Films that contain zinc: calculated surface energy, mean nearest-neighbour distance and ionisation energy

We calculated the surface energy, mean nearest-neighbour distance and ionisation energy for 11 films that contain zinc and collected the results in the table below. The method was r2SCAN, and the program was the unnamed code.

| crystal | crystal structure | film | surface energy (J/m²) | mean nearest-neighbour distance (Å) | ionisation energy (eV) |
|---|---|---|---|---|---|
| ZnMoN2(11-20) | P6_3/mmc | 5.8 Å | 2.7 | 1.9121 | 4.03 |
| Mg2ZnO3(11-20) | P-3m1 | 4.5 Å | 2.3 | 2.0288 | 4.43 |
| ScZnAlO4(11-20) | R3m | 4.8 Å | 1.5 | 1.8662 | 5.93 |
| InGaZnO4(11-20) | R3m | 5.0 Å | 1.4 | 1.9303 | 5.95 |
| MgZnO2(11-20) | R3m | 8.1 Å | 1.3 | 1.9167 | 5.59 |
| ZnSiO3(11-20) | R-3 | 7.1 Å | 1.3 | 1.7534 | 7.30 |
| ZnCdO2(110) | P4/mmm | 4.6 Å | 0.6 | 2.1351 | 4.75 |
| MgZn4S5(11-20) | R3m | 3.9 Å | 0.5 | 2.2559 | 6.48 |
| ZnSnSbAs(11-20) | R3m | 4.3 Å | 0.5 | 2.5239 | 5.10 |
| Na6ZnSn2(010) | C2/m | 11.0 Å | 0.4 | 2.9053 | 3.15 |
| K4ZnP2(11-20) | R-3m | 8.5 Å | 0.4 | 2.7612 | 2.82 |

- Looking down the mean nearest-neighbour distance column, we found the largest value for Na6ZnSn2(010) (2.9053 Å) and the smallest for ZnSiO3(11-20) (1.7534 Å).
- When we sorted the crystals by surface energy, the mean nearest-neighbour distance mostly went the other way: where the surface energy was higher, the mean nearest-neighbour distance was usually smaller.
- Not all crystals followed this. Compared with ZnSiO3(11-20), Mg2ZnO3(11-20) had a higher surface energy, 2.3 J/m² against 1.3 J/m², and still a larger mean nearest-neighbour distance, 2.0288 Å against 1.7534 Å.